For 10 cadmium-doped crystals, the density of states near the Fermi level, substitution energy and distance to the site's neighbours were obtained from PBEsol calculations carried out with the unnamed code, and the results are collected in the following table.

```
crystal	crystal structure	defect	DOS within 0.4 eV of the Fermi level (states/eV per atom)	substitution energy (eV)	mean distance to neighbours (Å)
Ta2NbAl12W	Pmmm	Cd-doped, cell of 32 atoms	0.2	0.7	2.85
MoP2	Cmc2_1	Cd-doped, cell of 36 atoms	0.2	4.4	2.64
AlAs	NiAs type	Cd-doped, cell of 48 atoms	0.3	1.1	2.74
MnCuO2	C2/m	Cd-doped, cell of 36 atoms	0.3	1.2	2.21
Nb2AlC	P6_3/mmc	Cd-doped, cell of 32 atoms	0.4	1.0	3.01
In2Pt	antifluorite	Cd-doped, cell of 24 atoms	0.4	0.3	2.79
Al3Ni	Cmmm	Cd-doped, cell of 32 atoms	0.4	0.9	2.77
AlAgTe2	Pm	Cd-doped, cell of 32 atoms	0.4	-0.4	2.91
Ti2InN	P6_3/mmc	Cd-doped, cell of 32 atoms	0.5	0.2	3.01
Ti3AlC	Pm-3m	Cd-doped, cell of 35 atoms	0.6	0.5	2.97
```

- As a rule, those crystals whose substitution energy is higher have a distance to the site's neighbours that is smaller.
- An exception is Cd-doped Nb2AlC compared with Cd-doped In2Pt. Its substitution energy is higher: 1.0 eV versus 0.3 eV. Its distance to the site's neighbours is larger: 3.01 Å versus 2.79 Å.
- The substitution energy ranges from -0.4 eV for Cd-doped AlAgTe2 to 4.4 eV for Cd-doped MoP2.

The defects are neutral, and their energies refer to atoms exchanged with the pure elements.